Comparing crystals with the half-Heusler structure by density of states near the Fermi level and Fermi velocity

None of the numbers below were measured. The density of states near the Fermi level and Fermi velocity of these 7 crystals with the half-Heusler structure were calculated with PBE in CP2K. For the geometry, an earlier relaxation with PBEsol was used. One property here is not a result of the calculations at all: the mean atomic mass follows from the formula alone.

| crystal | mean atomic mass (u) | DOS within 0.2 eV of the Fermi level (states/eV per atom) | mean Fermi velocity (×10⁵ m/s) |
|---|---|---|---|
| ZnNiSb | 81.94 | 0.37 | 8.517 |
| MgCuBi | 98.94 | 0.20 | 8.281 |
| MgNiBi | 97.33 | 0.48 | 6.714 |
| TaNiSi | 89.24 | 0.70 | 3.951 |
| VWSi | 87.62 | 0.74 | 3.416 |
| NbNiSi | 59.89 | 0.92 | 3.163 |
| VNiSi | 45.91 | 1.27 | 1.402 |

Look down the table and a trend appears: crystals whose density of states near the Fermi level is higher usually have a Fermi velocity that is lower. Compare ZnNiSb with MgCuBi. ZnNiSb has a higher density of states near the Fermi level, 0.37 states/eV per atom against 0.20 states/eV per atom, and still its Fermi velocity, at 8.517 ×10⁵ m/s, is higher than that of MgCuBi, at 8.281 ×10⁵ m/s.